Density and elastic constant C11, calculated with PBE in the unnamed plane-wave code, for 12 crystals of space group P4/mmm that contain silicon. Values are below.

| crystal | density (g/cm³) | C11 (GPa) |
|---|---|---|
| BaCa4Si3 | 2.62 | 63.3 |
| BaAl4Si3 | 3.16 | 71.4 |
| BaMg4Si3 | 2.88 | 105.2 |
| BaSc4Si3 | 3.49 | 114.7 |
| Pd2SiGe | 8.60 | 167.5 |
| Pt2SiGe | 13.22 | 179.3 |
| CoRuSi4 | 5.41 | 229.7 |
| Hf2SiC | 10.37 | 284.2 |
| V2SiC | 5.00 | 319.7 |
| W2SiC | 12.81 | 339.8 |
| Nb2SiC | 6.61 | 343.5 |
| Ta2SiC | 11.80 | 362.7 |

Trend: higher density, higher elastic constant C11. It holds for most rows, not all. Pt2SiGe and Nb2SiC go against this. Density: 13.22 g/cm³ for Pt2SiGe, 6.61 g/cm³ for Nb2SiC. Elastic constant C11: 179.3 GPa for Pt2SiGe, 343.5 GPa for Nb2SiC. So Pt2SiGe has the higher density but the lower elastic constant C11.